## Results for crystals that contain sulfur: density and volume per atom

This table lists the density and volume per atom of 16 crystals that contain sulfur, as calculated with r2SCAN+D3(BJ) in VASP. No calculation is involved in the mean atomic mass, which is taken from the formula.

```
crystal             density (g/cm³)  mean atomic mass (u)  volume per atom (Å³)
NbMoSe2S2 (Cm)                5.796                    68                 19.62
Pt4Te3Se4S (Cm)               9.439                   126                 22.15
Ga6In2Se5S3 (P3m1)            4.827                    71                 24.49
TaNbS4 (P-3m1)                5.697                    67                 19.53
ReSeS (Pm)                    8.579                    99                 19.18
NbGaSe2S2 (Pm)                4.726                    64                 22.53
HfTeS (P2_1/m)                6.784                   113                 27.59
HfPtSe2S2 (P3m1)              7.393                    99                 22.30
MoSnS4 (Cm)                   4.645                    57                 20.43
ZrNbTe2S2 (P2/m)              5.654                    84                 24.64
AlPS4 (I222)                  2.131                    31                 24.18
ZrHfS4 (C2/m)                 4.909                    66                 22.44
NbSeS (P-3m1)                 5.426                    68                 20.81
ZrMo3S8 (Imm2)                4.679                    53                 18.80
Nb2Mo2Se3S5 (P3m1)            5.484                    65                 19.55
Bi2TeS2 (I4_1md)              6.217                   122                 32.57
```

Mean atomic mass and density tend to rise together here: a higher density mostly comes with a higher mean atomic mass. TaNbS4 and Ga6In2Se5S3 go against this tendency. The density of TaNbS4 is higher (5.697 g/cm³ against 4.827 g/cm³), but its mean atomic mass is lower (67 u against 71 u).

More room per atom explains why Ga6In2Se5S3 is less dense than TaNbS4 even with heavier atoms. Its volume per atom is 24.49 Å³, compared with 19.53 Å³ for TaNbS4, and density is mean atomic mass divided by volume per atom. ReSeS and Bi2TeS2 also run against the trend. With 8.579 g/cm³ against 6.217 g/cm³, ReSeS has the higher density, but its mean atomic mass of 99 u is lower than the 122 u found for Bi2TeS2. Density is the mean atomic mass divided by the volume per atom. For Bi2TeS2, a volume per atom of 32.57 Å³ against 19.18 Å³ for ReSeS more than offsets its heavier atoms, which is why Bi2TeS2 is the less dense crystal. The highest density in the table belongs to Pt4Te3Se4S (9.439 g/cm³), the lowest to AlPS4 (2.131 g/cm³). Averaged over the 4 crystals that contain tellurium, the density is 7.024 g/cm³. For the rest it is 5.358 g/cm³.